**Crystals that contain phosphorus and their estimated Vickers hardness, mean nearest-neighbour distance and Poisson's ratio**

I calculated the estimated Vickers hardness, mean nearest-neighbour distance and Poisson's ratio of 10 crystals that contain phosphorus with PBEsol, running VASP, and set out the values in the table below.

```
crystal           estimated Vickers hardness (GPa)  mean nearest-neighbour distance (Å)  Poisson's ratio
In3As2P (I-4m2)                                4.2                                 2.60             0.30
In3AsPN (Imm2)                                 4.6                                 2.40             0.32
Al2InSbP2 (Imm2)                               5.2                                 2.45             0.28
GaP (P4_2/mnm)                                 5.2                                 2.34             0.31
Ga3In2As4P (R3m)                               5.3                                 2.46             0.27
GaInAsP (R3m)                                  5.5                                 2.47             0.27
AlGa4As4P (Imm2)                               6.7                                 2.42             0.25
Al2GaP3 (P3m1)                                 7.2                                 2.36             0.27
AlBP2 (P-4m2)                                 11.3                                 2.11             0.23
B2PN (Cm)                                     30.1                                 1.67             0.16
```

A higher estimated Vickers hardness goes, in most cases, with a lower Poisson's ratio. A counterexample: In3AsPN (estimated Vickers hardness 4.6 GPa, Poisson's ratio 0.32) and In3As2P (estimated Vickers hardness 4.2 GPa, Poisson's ratio 0.30). The estimated Vickers hardness of In3AsPN is higher, yet its Poisson's ratio is higher. No crystal in the table exceeds In3AsPN in Poisson's ratio (0.32), and none falls below B2PN (0.16).